I computed minimum direct gaps for 11 crystals of space group C2/m with evGW0@r2SCAN, using VASP. The results are in the table. The structures were relaxed beforehand with r2SCAN. The mean atomic mass follows from the formula alone.

| crystal | mean atomic mass (u) | minimum direct gap (eV) |
|---|---|---|
| C | 12.0 | 6.040 |
| Al2O3 | 20.4 | 8.150 |
| Si | 28.1 | 1.162 |
| Sc2AlInN4 | 36.0 | 3.215 |
| Si4Ge | 37.0 | 1.465 |
| Sc2GaInN4 | 41.3 | 3.137 |
| YSc2InN4 | 43.7 | 2.192 |
| Si4Sn | 46.2 | 0.957 |
| ZrHf2TiO8 | 52.0 | 4.700 |
| ZrHf2GeO8 | 54.1 | 4.450 |
| In2O3 | 55.5 | 2.458 |

Of all entries, Al2O3 has the largest minimum direct gap (8.150 eV) and Si4Sn the smallest (0.957 eV). Sorting by mean atomic mass gives no clear order in the minimum direct gap.